### Calculated band gap and effective electron mass of crystals that contain silver

This table reports calculated band gap and effective electron mass for 8 crystals that contain silver. The calculations were made with PW91 in FLEUR MaX-R8.1. The structures used here had previously been relaxed with PBE.

| crystal | band gap (eV) | electron mass (mₑ) |
|---|---|---|
| K2AgBi (Cmcm) | 0.716 | 0.2 |
| K4AgAuBi2 (C2/m) | 0.824 | 0.2 |
| LiAg3Cl4 (C2/m) | 1.474 | 0.3 |
| LiAg3I4 (C2/m) | 1.175 | 0.3 |
| CsKAgSbCl6 (F-43m) | 1.337 | 0.4 |
| LiAgCl2 (Pmn2_1) | 2.382 | 0.4 |
| CsAgF2 (R-3m) | 1.983 | 0.5 |
| Ag2SiF6 (Fm-3m) | 2.395 | 0.5 |

Where one crystal has a larger band gap than another, its effective electron mass is in most cases larger too. Compared with CsKAgSbCl6, LiAg3Cl4 has a larger band gap, 1.474 eV against 1.337 eV. Its effective electron mass, however, is smaller: 0.3 mₑ for LiAg3Cl4 and 0.4 mₑ for CsKAgSbCl6. Of the crystals in the table, Ag2SiF6 has the largest band gap (2.395 eV) and K2AgBi the smallest (0.716 eV). Averaged over the 3 crystals that contain potassium, the band gap is 0.959 eV. For the rest of the table, the mean is 1.882 eV.